# Computed lattice parameter c, lattice parameter b and volume per atom of crystals of space group Cmc2_1 that contain nitrogen

For 8 crystals of space group Cmc2_1 that contain nitrogen, we calculated lattice parameter c, lattice parameter b and volume per atom with LDA as implemented in CP2K, and the results are collected below.

| crystal | c (Å) | b (Å) | volume per atom (Å³) |
|---|---|---|---|
| NaSi2N3 | 4.8392 | 5.455 | 10.35 |
| AlGa2N3 | 5.1026 | 5.429 | 10.86 |
| Si2N2O | 4.8180 | 5.448 | 11.62 |
| YAl2N3 | 5.0577 | 5.686 | 12.02 |
| Ge2N2O | 5.0533 | 5.700 | 13.28 |
| GaIn2N3 | 5.4947 | 5.890 | 13.77 |
| Ga3AsN2 | 5.5647 | 5.903 | 14.10 |
| Ti2N2O | 5.3952 | 5.884 | 15.82 |

The volume per atom runs from 10.35 Å³ for NaSi2N3 up to 15.82 Å³ for Ti2N2O. If you compare crystals two at a time, the one with the larger volume per atom mostly also has the larger lattice parameter b. The tendency does not hold for AlGa2N3 and NaSi2N3. The volume per atom is 10.86 Å³ for AlGa2N3 and 10.35 Å³ for NaSi2N3, while the lattice parameter b is 5.429 Å and 5.455 Å respectively, so the lattice parameter b of AlGa2N3 is smaller.